Shear modulus and elastic constant C11 across a set of crystals that contain iron

For 9 crystals that contain iron, we calculated the shear modulus and elastic constant C11 with PBEsol, running VASP. Here is what came out.

| crystal | shear modulus (GPa) | C11 (GPa) |
|---|---|---|
| Fe2TeSe (P-6m2) | 41.24 | 136 |
| Sc2Fe (I4/mcm) | 21.97 | 141 |
| CaMgFeH6 (F-43m) | 51.15 | 154 |
| BaFe2As2 (I4/mmm) | 47.07 | 164 |
| LiFe3 (Cu3Au type) | 58.27 | 170 |
| AlFe2Co (P4/mmm) | 61.85 | 265 |
| TiFeTe (half-Heusler) | 80.91 | 300 |
| FeSe2 (Pa-3) | 112.88 | 344 |
| FeCoNi (I4mm) | 80.17 | 355 |

Of the crystals in the table, FeSe2 has the highest shear modulus, at 112.88 GPa, and Sc2Fe the lowest, at 21.97 GPa. Where the shear modulus is higher, the elastic constant C11 is usually higher too. Fe2TeSe and Sc2Fe go against this. The shear modulus of Fe2TeSe is higher (41.24 GPa versus 21.97 GPa), but its elastic constant C11, 136 GPa, is lower than the 141 GPa of Sc2Fe.